## Crystals that contain titanium: calculated longitudinal speed of sound, volume per atom, Poisson's ratio and shear modulus

The following table contains calculated longitudinal speed of sound, volume per atom, Poisson's ratio and shear modulus for 13 crystals that contain titanium. All calculations used SevenNet-0 and were run in SevenNet 0.13.0.

```
crystal,longitudinal speed of sound (km/s),volume per atom (Å³),Poisson's ratio,shear modulus (GPa)
TiAl2Ir (I-4m2),4.8,14.945,0.4582,14.72
HfTiSe4 (Pc),3.8,23.161,0.3440,22.24
Ti2Al5CoCuIr (Pm),5.4,14.256,0.4066,28.63
TiVO4 (Cmcm),5.7,12.523,0.3371,28.83
HfTi3Mn4 (Fmmm),5.3,14.121,0.4055,35.07
Ti2TaPd3Si2Ge (Pm),5.0,15.315,0.3882,39.27
Y4TiNi3O12 (P-1),6.0,11.264,0.3215,54.50
TiNbWN3 (P3m1),6.2,10.391,0.4019,62.53
ZrTiMoN3 (I4mm),6.8,10.744,0.3687,68.38
Ti2TaVO8 (P1),7.1,11.179,0.3151,76.59
HfTi2NbO8 (Pmmm),7.3,11.611,0.3282,81.23
TiCrC (P3m1),6.6,11.513,0.2336,81.59
TiTaNbC3 (P-3m1),7.1,10.970,0.2965,131.50
```

The volume per atom and the longitudinal speed of sound are inversely correlated in this set: a larger volume per atom is mostly accompanied by a lower longitudinal speed of sound. A comparison of HfTi2NbO8 and TiNbWN3 runs against this tendency. HfTi2NbO8 has the larger volume per atom of the two (11.611 Å³ against 10.391 Å³), while its longitudinal speed of sound (7.3 km/s) is higher than that of TiNbWN3 (6.2 km/s). Across the table, the volume per atom is largest for HfTiSe4 (23.161 Å³) and smallest for TiNbWN3 (10.391 Å³).